Results for crystals of space group Imm2: minimum direct gaps

The values in the table come from HSE06@PBE calculations in GPAW and give the minimum direct gaps of 14 crystals of space group Imm2. The crystal structures come from an earlier relaxation with r2SCAN. The mean atomic mass is given by the formula and is not a calculated result.

```
crystal	minimum direct gap (eV)	mean atomic mass (u)
GaB2N3	4.59	22.23
SrSi6N8	4.93	24.55
Al5AsP4	2.13	33.37
Na3LiZn2S4	2.62	33.49
Si2Ge	1.65	42.93
BaGe6N8	4.59	45.68
Hf2SiSnO8	4.41	52.65
Zn2BeTeS2	2.33	55.25
Sn2SeS3	1.46	68.76
Cd3SeS2	1.69	80.05
AlIn2As3	1.00	80.23
AlGa2Sb3	1.07	88.62
ZnCd2Te2Se	1.29	104.06
Cd2HgTe2S	0.79	118.78
```

SrSi6N8 has the largest minimum direct gap in the table, 4.93 eV, and Cd2HgTe2S has the smallest, 0.79 eV. On the whole, the mean atomic mass falls as the minimum direct gap rises, with some exceptions. The tendency does not hold for BaGe6N8 and Al5AsP4. With 4.59 eV against 2.13 eV, BaGe6N8 has the larger minimum direct gap, yet its mean atomic mass is higher: 45.68 u against 33.37 u. Likewise, Zn2BeTeS2 has a larger minimum direct gap than Si2Ge (2.33 eV versus 1.65 eV) and still has a mean atomic mass that is higher, with 55.25 u against 42.93 u. The 3 crystals that contain nitrogen have a mean minimum direct gap of 4.70 eV, the others a mean of 1.86 eV.